The values in the table were not taken from experiment but calculated with LDA in FLEUR MaX-R8.1: they gave the densities of states near the Fermi level of 11 crystals that contain platinum. Before these calculations, the crystal structures had been relaxed with PBE. The mean atomic mass needed no calculation of the kind described above, since it followed from the formula alone.

| crystal | mean atomic mass (u) | DOS within 0.2 eV of the Fermi level (states/eV per atom) |
|---|---|---|
| CaPt2 (cubic Laves) | 143 | 0.71 |
| Sc2GaPt (Heusler) | 89 | 0.62 |
| CoPdPt (P3m1) | 120 | 1.17 |
| Al3Pt2 (P-3m1) | 94 | 0.18 |
| Pd3PtSiGe3 (Pm) | 95 | 0.27 |
| PtW3Si5 (Imm2) | 99 | 0.52 |
| Al4CoNiPt2 (Pm) | 77 | 0.42 |
| Al4CuPt (P4/mmm) | 61 | 0.37 |
| PtGe (zinc blende) | 134 | 0.44 |
| CoPtSi4 (P4/mmm) | 61 | 0.22 |
| AlPt3 (Cu3Au type) | 153 | 0.69 |

When the crystals were compared by density of states near the Fermi level and by mean atomic mass, a higher density of states near the Fermi level was mostly matched by a higher mean atomic mass. This did not hold for Al4CuPt and Al3Pt2. Although the density of states near the Fermi level was higher for Al4CuPt (0.37 states/eV per atom) than for Al3Pt2 (0.18 states/eV per atom), the mean atomic mass of Al4CuPt (61 u) was lower than that of Al3Pt2 (94 u). Of all entries, CoPdPt had the highest density of states near the Fermi level (1.17 states/eV per atom) and Al3Pt2 the lowest density of states near the Fermi level (0.18 states/eV per atom).